For 9 crystals that contain hafnium, the density and volume per atom given here were obtained from calculations with PBE, performed in VASP 6.6.1. Unlike the other quantities, the mean atomic mass is determined by the formula alone and was not calculated.

```
crystal     structure  density (g/cm³)  volume per atom (Å³)  mean atomic mass (u)
Hf3VCN3          Amm2           11.814                 11.25                  80.1
ZrHf2RuN4        Pmmm           11.025                 11.40                  75.7
ZrHfNi6B         P4mm            9.416                 12.40                  70.3
HfTi3TaN5         R3m            9.247                 10.29                  57.3
Ba3ZrHf2O9     P4/mmm            7.477                 14.87                  66.9
Zr2HfTiO8       I-42m            6.619                 11.22                  44.7
Zr3HfSe8           P1            6.251                 23.99                  90.3
ZrHfSe4         I-4m2            5.982                 27.09                  97.6
ZrHfSn2S8        C2/m            4.358                 24.25                  63.6
```

The volume per atom and the density vary largely in opposite directions: a larger volume per atom usually coincides with a lower density. ZrHfNi6B and Zr2HfTiO8 do not follow the tendency. The volume per atom is 12.40 Å³ for ZrHfNi6B and 11.22 Å³ for Zr2HfTiO8, so larger for ZrHfNi6B, while the density of ZrHfNi6B (9.416 g/cm³) is higher than that of Zr2HfTiO8 (6.619 g/cm³).

Although ZrHfNi6B has the larger volume per atom, it is the denser of the two, because its atoms are heavier on average: 70.3 u against 44.7 u for Zr2HfTiO8. Since density equals the mean atomic mass divided by the volume per atom, this difference in mass accounts for the result. With volumes per atom of 11.40 Å³ and 11.22 Å³, ZrHf2RuN4 and Zr2HfTiO8 are nearly alike in this respect. Their densities, however, are 11.025 g/cm³ and 6.619 g/cm³ respectively. The values of the density span the interval between 4.358 g/cm³, found for ZrHfSn2S8, and 11.814 g/cm³, found for Hf3VCN3. These calculations make no statement about whether the crystals can all be obtained, and certain of them are known only as computed structures.